Results for crystals of space group P1: mean nearest-neighbour distance and density

This table holds calculated values of the mean nearest-neighbour distance and density for 16 crystals of space group P1, obtained with PET-OMat-S in UPET. We take the mean atomic mass directly from the formula rather than from the calculations.

| crystal | mean nearest-neighbour distance (Å) | mean atomic mass (u) | density (g/cm³) |
|---|---|---|---|
| Si10Ge5Sn | 2.3953 | 47.67 | 3.57 |
| Si2GeC | 2.0352 | 35.20 | 3.84 |
| Cu4SiGeS6 | 2.2192 | 45.60 | 4.14 |
| Si3GeSnC | 2.0615 | 47.93 | 4.17 |
| AlGaIn2AsP3 | 2.4483 | 61.77 | 4.23 |
| Al2In4As5P | 2.5095 | 76.57 | 4.74 |
| Ga4In2As3P3 | 2.4478 | 68.85 | 4.75 |
| Ga2TeSe2 | 2.4643 | 85.00 | 4.92 |
| AlGaIn2Sb4 | 2.7394 | 101.67 | 5.09 |
| AlGa10InSb8As4 | 2.5873 | 88.03 | 5.16 |
| Y2AlGa3N6 | 1.9900 | 41.50 | 5.18 |
| ZrHf2TiO8 | 2.0027 | 52.01 | 7.52 |
| ZrHf2SnO8 | 2.0577 | 57.91 | 8.04 |
| Sc2Nb2AgAu | 2.8788 | 96.76 | 8.23 |
| Al8AgAu4Pt3 | 2.5548 | 106.05 | 10.34 |
| Nb2PtIrW2Mo2 | 2.5945 | 141.59 | 14.42 |

Where the mean atomic mass is higher, the mean nearest-neighbour distance is mostly larger too. Compared with Cu4SiGeS6, ZrHf2TiO8 has a higher mean atomic mass, 52.01 u against 45.60 u, but a mean nearest-neighbour distance that is smaller, 2.0027 Å against 2.2192 Å. The mean nearest-neighbour distance is largest for Sc2Nb2AgAu, at 2.8788 Å, and smallest for Y2AlGa3N6, at 1.9900 Å.